## Crystals that contain indium and their calculated formation energy and density

For 20 crystals that contain indium, the formation energy and density were obtained from r2SCAN+D3(BJ)-ATM calculations carried out in the unnamed code, and the results are compiled below.

| crystal | structure | formation energy (eV/atom) | density (g/cm³) |
|---|---|---|---|
| YGa6InN8 | C2/m | −0.32 | 7.2 |
| AlIn5N6 | P31m | −0.37 | 6.5 |
| InHO | Fddd | −0.89 | 6.2 |
| GaInSe3 | R32 | −0.56 | 6.0 |
| ScInO3 | R3c | −2.85 | 5.7 |
| In2SeS | Pmn2_1 | −0.70 | 5.5 |
| In4CdSb4S | R3m | −0.30 | 5.5 |
| Al2Ga2InN5 | Imm2 | −0.92 | 5.4 |
| GaIn3Se4 | Cm | −0.65 | 5.3 |
| Sc4InN5 | I4/m | −1.78 | 5.2 |
| In2CuAsS2 | I-4m2 | −0.55 | 5.1 |
| In2Cu2SeS3 | C2 | −0.65 | 5.1 |
| Sc3Al3Ga3In2BN12 | P3 | −1.06 | 4.9 |
| Sc3InO6 | R-3 | −3.36 | 4.8 |
| Al2Ga2InAs5 | Imm2 | −0.48 | 4.8 |
| Ga3InAsP3 | Amm2 | −0.45 | 4.6 |
| AlGa2InP4 | Amm2 | −0.51 | 3.9 |
| Al2GaIn2P5 | R3m | −0.51 | 3.8 |
| Li2In2SeS3 | C2 | −1.15 | 3.7 |
| Al2Ga2InP5 | Imm2 | −0.56 | 3.6 |

With 7.2 g/cm³, the density of YGa6InN8 is the highest in the set. The lowest density, 3.6 g/cm³, is calculated for Al2Ga2InP5. The density and the formation energy of the listed crystals do not appear to be correlated in any clear way. A close match in density between Sc4InN5 (5.2 g/cm³) and In2CuAsS2 (5.1 g/cm³) is not reflected in the formation energy, which amounts to −1.78 eV/atom and −0.55 eV/atom, respectively.